Calculated lattice parameter a and transverse speed of sound of crystals of space group R3 that contain oxygen

For 13 crystals of space group R3 that contain oxygen, the lattice parameter a and transverse speed of sound were calculated with PBE, using the unnamed plane-wave code. The table collects the results.

\begin{tabular}{lrr}
\hline
crystal & a (Å) & transverse speed of sound (km/s) \\
\hline
MgZnSi2O6 & 4.79 & 4.613 \\
Mg2SiSnO6 & 5.09 & 4.341 \\
Al3GaIn4O12 & 5.23 & 3.740 \\
Ti2CoNiO6 & 5.07 & 3.717 \\
AlGaIn2O6 & 5.23 & 3.516 \\
MgTiGeSnO6 & 5.36 & 3.351 \\
LuAlGa2O6 & 5.14 & 3.348 \\
AlGa3In4O12 & 5.29 & 3.333 \\
Y3GaO6 & 5.63 & 3.286 \\
HfTiAlCuO6 & 5.18 & 3.117 \\
LuScAlBiO6 & 5.53 & 3.029 \\
Hf2AlCuO6 & 5.32 & 2.804 \\
LaScAlBiO6 & 5.70 & 2.713 \\
\hline
\end{tabular}

Of all entries, LaScAlBiO6 shows the largest lattice parameter a and MgZnSi2O6 the smallest lattice parameter a. Crystals with a larger lattice parameter a mostly have a lower transverse speed of sound. The tendency does not hold for MgTiGeSnO6 and HfTiAlCuO6. The lattice parameter a of MgTiGeSnO6 is larger (5.36 Å against 5.18 Å), but its transverse speed of sound is higher (3.351 km/s against 3.117 km/s). The trend also fails for Y3GaO6 relative to Hf2AlCuO6. Although its lattice parameter a is larger (5.63 Å versus 5.32 Å), Y3GaO6 has a transverse speed of sound of 3.286 km/s, which is higher than the 2.804 km/s of Hf2AlCuO6. The 3 crystals that contain magnesium have a mean lattice parameter a of 5.08 Å, the others one of 5.33 Å.